**Films with (110) faces that contain gold and their density of states near the Fermi level and work function**

Below are 7 films with (110) faces that contain gold. Their density of states near the Fermi level and work function were calculated with PBEsol. The program was SIESTA 5.4.2. The structures used here come from an earlier relaxation with PBE.

```
crystal	crystal structure	film	DOS within 0.2 eV of the Fermi level (states/eV per atom)	work function (eV)
CoCuAuPt(110)	Pmm2	4.4 Å	1.08	5.18
VAu4(110)	I4/m	13.8 Å	1.00	4.91
Hf4CuAuPt2(110)	–	9 Å, Au at the surface	0.86	3.77
LuInAu2(110)	Heusler	4.9 Å	0.59	3.95
In4Au(110)	Ccce	8.6 Å	0.41	3.83
AgAu(110)	P4/mmm	8.2 Å	0.28	4.51
CsNaAu2(110)	P4/mmm	11.1 Å	0.09	2.99
```

Crystals with a larger work function mostly have a higher density of states near the Fermi level as well. An exception is AgAu(110). Its work function of 4.51 eV is larger than the 3.77 eV of Hf4CuAuPt2(110). Its density of states near the Fermi level of 0.28 states/eV per atom is lower than the 0.86 states/eV per atom of Hf4CuAuPt2(110).